## Computed volumes per atom for crystals that contain sodium

For 6 crystals that contain sodium, the volumes per atom given here were obtained from RPBE calculations carried out with VASP. The mean atomic mass needs no calculation of the crystal and is obtained from the formula alone.

| crystal | structure | volume per atom (Å³) | mean atomic mass (u) |
|---|---|---|---|
| NaCl | rock salt | 25.0 | 29 |
| Na3Bi | P6_3/mmc | 33.3 | 69 |
| NaCl | CsCl type | 23.2 | 29 |
| NaH | rock salt | 14.9 | 12 |
| Na2S | antifluorite | 24.8 | 26 |
| NaI | rock salt | 37.8 | 75 |

In general, a larger volume per atom goes along with a higher mean atomic mass in this set. Na2S and NaCl (CsCl type) go against this: Na2S has the larger volume per atom of the two (24.8 Å³ against 23.2 Å³), yet its mean atomic mass is lower (26 u against 29 u). The volume per atom is largest for NaI, at 37.8 Å³, and smallest for NaH, at 14.9 Å³.